Here, 11 crystals that contain phosphorus are listed with their maximum zone-centre phonon frequency without LO shift and Young's modulus. Each value was computed with r2SCAN+D3(BJ)-ATM in the unnamed plane-wave code.

| crystal | max. phonon at Γ, no LO shift (cm⁻¹) | Young's modulus (GPa) |
|---|---|---|
| TaPO4 (Cmcm) | 1082.33 | 239 |
| InBPN (P3m1) | 921.82 | 202 |
| Al2PN (R3m) | 664.33 | 171 |
| AlP (wurtzite) | 443.58 | 127 |
| Al3AsP2 (Imm2) | 442.37 | 125 |
| Al3AsP2 (P3m1) | 448.60 | 125 |
| AlGa2As2P (P3m1) | 436.78 | 124 |
| Al2InSbP2 (P3m1) | 432.06 | 95 |
| In3AsP2 (Imm2) | 331.51 | 84 |
| In2SbP (P-4m2) | 283.76 | 70 |
| SrHgPI (Pmm2) | 335.72 | 39 |

When the maximum zone-centre phonon frequency without LO shift is higher, the Young's modulus is usually higher too. The trend does not hold for Al3AsP2 (P3m1) and AlP. Al3AsP2 (P3m1) has a maximum zone-centre phonon frequency without LO shift of 448.60 cm⁻¹, while AlP has 443.58 cm⁻¹. However, Al3AsP2 (P3m1) has a Young's modulus of 125 GPa, which is lower than the 127 GPa of AlP. The table spans values of the Young's modulus from 39 GPa to 239 GPa. The top value is found for TaPO4. The bottom value is found for SrHgPI.